# Results for crystals that contain sulfur, minimum direct gap and electronic permittivity

I calculated the minimum direct gap and electronic permittivity of 15 crystals that contain sulfur with r2SCAN+D3(BJ)-ATM in the unnamed plane-wave code. The results are in the table.

\begin{tabular}{lrrr}
\hline
crystal & structure & minimum direct gap (eV) & electronic relative permittivity \\
\hline
MgS & wurtzite & 4.211 & 3.762 \\
K2S3 & Cmc2\_1 & 1.654 & 3.841 \\
MgS & rock salt & 4.767 & 4.902 \\
Zn3BeS4 & P-43m & 3.451 & 5.330 \\
ZnS & wurtzite & 2.830 & 5.384 \\
ZnS & zinc blende & 2.754 & 5.432 \\
Ga2S3 & Cc & 2.372 & 5.536 \\
Y2CdS4 & spinel & 1.567 & 5.546 \\
Al4Se3S & P3m1 & 2.768 & 5.717 \\
GaS & P6\_3mc & 2.270 & 5.822 \\
AlGaCu2S4 & I-42m & 1.363 & 6.578 \\
HfS2 & P2\_1/c & 1.577 & 9.567 \\
WS2 & P6\_3/mmc & 1.888 & 10.587 \\
WMoS4 & P-6m2 & 1.574 & 11.104 \\
WMoSeS3 & P3m1 & 1.645 & 11.423 \\
\hline
\end{tabular}

The minimum direct gap ranges from 1.363 eV for AlGaCu2S4 to 4.767 eV for MgS (rock salt). The minimum direct gap and the electronic permittivity mostly run opposite: where the minimum direct gap is larger, the electronic permittivity tends to be lower. Not every pair follows the tendency. Al4Se3S has a larger minimum direct gap than K2S3 (2.768 eV against 1.654 eV), yet its electronic permittivity of 5.717 is higher than the 3.841 of K2S3. Averaged over the 3 crystals that contain tungsten, the minimum direct gap is 1.702 eV, against 2.632 eV for the rest. Close in minimum direct gap (1.654 eV for K2S3, 1.645 eV for WMoSeS3), the two differ clearly in electronic permittivity: 3.841 and 11.423.